Computed volume per atom, density and formation energy for a set of crystals that contain sulfur

Calculated values (LDA, SIESTA) of the volume per atom, density and formation energy are tabulated for 10 crystals that contain sulfur.

```
crystal            volume per atom (Å³)  density (g/cm³)  formation energy (eV/atom)
Na7LiS4 (P-43m)                    21.2              1.9                       -1.24
MgZnAl4S8 (F-43m)                  18.1              3.0                       -1.32
Al2Ga4Se3S3 (Cm)                   22.4              4.1                       -0.75
Na2HgSnSe3S (Cm)                   25.7              5.1                       -0.66
Cd3TeS2 (P3m1)                     26.4              5.6                       -0.53
PbS (zinc blende)                  34.4              5.8                       -0.37
Nb2W2TeSe4S3 (Cm)                  20.1              7.5                       -0.82
WS2 (rutile)                       17.7              7.7                       -0.67
Hg5Se2S3 (R3m)                     26.2              8.0                       -0.30
WTeS (R3m)                         20.1              9.4                       -0.49
```

The density ranges from 1.9 g/cm³ for Na7LiS4 to 9.4 g/cm³ for WTeS. Crystals with a higher density mostly have a higher formation energy as well. An exception is Nb2W2TeSe4S3: its density is higher than that of Na2HgSnSe3S (7.5 g/cm³ against 5.1 g/cm³), yet its formation energy is lower (-0.82 eV/atom against -0.66 eV/atom).